# Crystals with the Heusler structure: calculated lattice parameter a, minimum optical phonon frequency and formation energy

The table lists the lattice parameter a, minimum optical phonon frequency and formation energy of 9 crystals with the Heusler structure, as calculated with MACE-MPA-0 in MACE.

```json
[
  {"crystal": "Ba2AuAs", "a (Å)": 8.081, "min. optical phonon at Γ (cm⁻¹)": 49, "formation energy (eV/atom)": -0.9364},
  {"crystal": "NiPd2Sn", "a (Å)": 6.276, "min. optical phonon at Γ (cm⁻¹)": 124, "formation energy (eV/atom)": -0.3355},
  {"crystal": "CsLi2Sb", "a (Å)": 7.629, "min. optical phonon at Γ (cm⁻¹)": 78, "formation energy (eV/atom)": -0.3119},
  {"crystal": "Zn2NiAu", "a (Å)": 6.105, "min. optical phonon at Γ (cm⁻¹)": 104, "formation energy (eV/atom)": -0.1847},
  {"crystal": "AlIr2W", "a (Å)": 6.190, "min. optical phonon at Γ (cm⁻¹)": -41, "formation energy (eV/atom)": -0.1621},
  {"crystal": "TaAl2Ni", "a (Å)": 6.104, "min. optical phonon at Γ (cm⁻¹)": 112, "formation energy (eV/atom)": -0.0393},
  {"crystal": "MnCd2Rh", "a (Å)": 6.514, "min. optical phonon at Γ (cm⁻¹)": 112, "formation energy (eV/atom)": 0.0252},
  {"crystal": "Ni2AuPb", "a (Å)": 6.317, "min. optical phonon at Γ (cm⁻¹)": 95, "formation energy (eV/atom)": 0.1442},
  {"crystal": "Cd2RhW", "a (Å)": 6.549, "min. optical phonon at Γ (cm⁻¹)": 48, "formation energy (eV/atom)": 0.6967}
]
```

The lowest formation energy was calculated for Ba2AuAs and the highest for Cd2RhW, with values of -0.9364 eV/atom and 0.6967 eV/atom respectively. The formation energy does not follow the lattice parameter a in any clear way here. Although MnCd2Rh and Cd2RhW have almost equal lattice parameters a (6.514 Å and 6.549 Å), their formation energies are clearly different, at 0.0252 eV/atom and 0.6967 eV/atom. A negative entry in the phonon frequency table is to be read as an imaginary frequency, and its presence shows that the structure is unstable in this form.